Mean nearest-neighbour distance and minimum direct gap for a set of crystals that contain carbon

Listed below are the mean nearest-neighbour distance and minimum direct gap of 8 crystals that contain carbon. None of the values is taken from experiment: each was calculated with r2SCAN, with VASP 6.6.1 used for the runs.

| crystal | structure | mean nearest-neighbour distance (Å) | minimum direct gap (eV) |
|---|---|---|---|
| GeC | zinc blende | 1.98 | 3.687 |
| Si5GeC6 | P3m1 | 1.89 | 3.538 |
| CaCO3 | P321 | 1.51 | 5.923 |
| ZrSi3C4 | P3m1 | 1.94 | 1.450 |
| Si2Ge2SnC | Imm2 | 2.12 | 0.588 |
| CuTeCN | P6_3mc | 1.57 | 1.550 |
| Al4SeCN2 | I-42m | 2.00 | 0.903 |
| Li2As2C | I4/mmm | 2.13 | 0.982 |

As a rule, though not without exceptions, the minimum direct gap is smaller for those crystals whose mean nearest-neighbour distance is larger. Exceptions do occur. For GeC, a mean nearest-neighbour distance of 1.98 Å is found together with a minimum direct gap of 3.687 eV, and for CuTeCN, a mean nearest-neighbour distance of 1.57 Å together with a minimum direct gap of 1.550 eV. Thus GeC has the larger mean nearest-neighbour distance, but its minimum direct gap is larger.